# The electron affinity and ionisation energy of single layers from calculation

This table holds calculated electron affinity and ionisation energy for 15 single layers. The calculations used MS2 and were run in GPAW. Before these calculations, I relaxed the crystal structures with PBE.

| crystal | electron affinity (eV) | ionisation energy (eV) |
|---|---|---|
| GeSe | 3.4 | 4.622 |
| Ge2SeS | 3.4 | 4.805 |
| GeBiSbTe4 | 4.2 | 5.167 |
| VReSe4 | 4.3 | 5.309 |
| VReS4 | 4.6 | 5.775 |
| HfSe2 | 5.0 | 5.829 |
| PtSe2 | 4.4 | 5.895 |
| GaIn3Se4 | 4.7 | 6.047 |
| GeSnSe2S2 | 5.6 | 6.104 |
| Bi2Se3 | 5.1 | 6.138 |
| GeBrN | 4.9 | 6.623 |
| HfS2 | 5.1 | 6.698 |
| YBiI6 | 3.6 | 6.802 |
| GeSnS4 | 5.5 | 6.835 |
| HfSnS4 | 6.2 | 6.929 |

For YBiI6 the electron affinity is 3.6 eV and for GeSnS4 it is 5.5 eV, a clear difference, even though their ionisation energy values, 6.802 eV and 6.835 eV, are nearly the same. Crystals with a higher ionisation energy mostly have a larger electron affinity as well. The tendency does not hold for YBiI6 and HfSe2. With 6.802 eV against 5.829 eV, YBiI6 has the higher ionisation energy, but its electron affinity, 3.6 eV, is smaller than that of HfSe2, 5.0 eV.